Listed below are the electron affinity and minimum direct gap of 17 sheets that contain chlorine, as calculated with HSE06 in VASP. The geometries come from an earlier relaxation with PBE+D3(BJ).

```
crystal                                  form  electron affinity (eV)  minimum direct gap (eV)
Mg2BrCl3                         single layer                    1.86                    6.916
AlCl3                                2 layers                    2.02                    6.842
CuCl                             single layer                    2.74                    4.098
MgZnCl4                              3 layers                    2.99                    5.989
MgCdCl4                          single layer                    3.17                    5.729
MgCdBr2Cl2                       single layer                    3.20                    4.988
YScCl6                           single layer                    3.45                    5.747
CdCl2           parallel, Cl over a deeper Cl                    3.77                    5.171
Bi2PICl2                             2 layers                    3.86                    1.679
InAgCl4                              2 layers                    4.29                    3.378
LiBiCl4                          single layer                    4.33                    4.121
ZrNCl                                2 layers                    4.40                    3.264
CuTe2Cl                              2 layers                    4.40                    1.523
Bi4BrCl3O4                       single layer                    4.49                    3.664
InClO                            single layer                    4.58                    4.389
Al2Cu2Bi2S3Cl8                       2 layers                    4.72                    2.263
HfTiN2Cl2                            2 layers                    4.80                    2.189
```

At the top end of the electron affinity range stands HfTiN2Cl2 with 4.80 eV. The bottom end is Mg2BrCl3 with 1.86 eV. Sorting by electron affinity brings out a trend: the minimum direct gap is mostly smaller where the electron affinity is larger, even if not in every case.

Against this tendency, InClO has a larger electron affinity than Bi2PICl2 (4.58 eV against 3.86 eV) but a larger minimum direct gap (4.389 eV against 1.679 eV). For LiBiCl4 the electron affinity is 4.33 eV, for CuTe2Cl it is 4.40 eV, almost the same. The minimum direct gap differs clearly, with 4.121 eV for LiBiCl4 and 1.523 eV for CuTe2Cl.